Calculated electron affinity, ionisation energy and minimum direct gap of films that contain nitrogen

For 6 films that contain nitrogen, the electron affinity, ionisation energy and minimum direct gap were calculated with LDA, using CP2K 2026.2. The results are gathered in the table below. These calculations start from structures that had been relaxed with HSE06, not with the method used for the values themselves.

\begin{tabular}{lrrrrr}
\hline
crystal & crystal structure & film & electron affinity (eV) & ionisation energy (eV) & minimum direct gap (eV) \\
\hline
HC2N3(110) & Cmc2\_1 & 11.6 Å & 3.853 & 6.957 & 3.4 \\
Zn2GaNO2(100) & Cmc2\_1 & 14.4 Å & 4.648 & 5.955 & 1.3 \\
ZnAlNO(100) & Pca2\_1 & 5.5 Å & 3.579 & 5.676 & 2.1 \\
ZrZnN2(11-20) & P3m1 & 9.8 Å & 2.573 & 4.740 & 2.3 \\
La2SeNF(110) & C2/m & 11.4 Å & 2.808 & 4.710 & 2.0 \\
Mg3N2(10-10) & P6\_3/mmc & 12.0 Å & 3.318 & 3.682 & 0.4 \\
\hline
\end{tabular}

Among the crystals in the table, HC2N3(110) has the highest ionisation energy (6.957 eV), and Mg3N2(10-10) has the lowest ionisation energy (3.682 eV). If we compare the ionisation energy with the electron affinity, we see a general tendency for a higher ionisation energy to come with a larger electron affinity. We should not read too much into this tendency. For ZrZnN2(11-20) the ionisation energy is 4.740 eV and for Mg3N2(10-10) it is 3.682 eV, so ZrZnN2(11-20) has the higher ionisation energy. Its electron affinity, however, is smaller, at 2.573 eV against 3.318 eV.